Table of maximum gap near the Fermi level and maximum atomic spin moment for point defects in crystals that contain gallium

This section reports the maximum gap near the Fermi level and maximum atomic spin moment of 9 point defects in crystals that contain gallium. The values were calculated with GPAW 26.7.0, using PBE+D3. The geometries were taken from an earlier relaxation with PBE.

| crystal | crystal structure | defect | max. gap near the Fermi level (eV) | max. spin moment of an atom (μB) |
|---|---|---|---|---|
| Al2Ga2As3P | Cm | Ga-on-As antisite (site 3 of 3), cell of 32 atoms | 0.342 | 0.012 |
| Al2GaInP4 | P-42m | Pb-doped, cell of 32 atoms | 0.889 | 0.095 |
| AlGa2N3 | P3m1 | Ga interstitial, cell of 37 atoms | 1.049 | 0.170 |
| GaP | zinc blende | H interstitial, cell of 33 atoms | 1.081 | 0.107 |
| GaAlP2 | P3m1 | Ga vacancy, cell of 35 atoms | 1.280 | 0.145 |
| MgZnGa4O8 | F-43m | Zn-on-Ga antisite, cell of 28 atoms | 2.102 | 0.115 |
| MgGa2O4 | spinel | Ga vacancy, cell of 27 atoms | 2.542 | 0.275 |
| AlGaO3 | C2/m | 25% Mg | 3.002 | 0.114 |
| Al3GaO6 | R3 | Ga vacancy, cell of 39 atoms | 4.266 | 0.297 |

The smallest maximum atomic spin moment was calculated for the Ga-on-As antisite in Al2Ga2As3P, 0.012 μB, whereas the Ga vacancy in Al3GaO6 reaches the largest maximum atomic spin moment in the set, 0.297 μB. The maximum atomic spin moments roughly follow the maximum gaps near the Fermi level, with the larger maximum atomic spin moments found mostly among the crystals of larger maximum gap near the Fermi level. This does not hold for AlGaO3 with 25% Mg compared with the Ga interstitial in AlGa2N3. With a larger maximum gap near the Fermi level, 3.002 eV versus 1.049 eV, AlGaO3 with 25% Mg nonetheless has a smaller maximum atomic spin moment, 0.114 μB versus 0.170 μB. The 4 crystals that contain phosphorus have a mean maximum atomic spin moment of 0.090 μB, against 0.194 μB for the rest.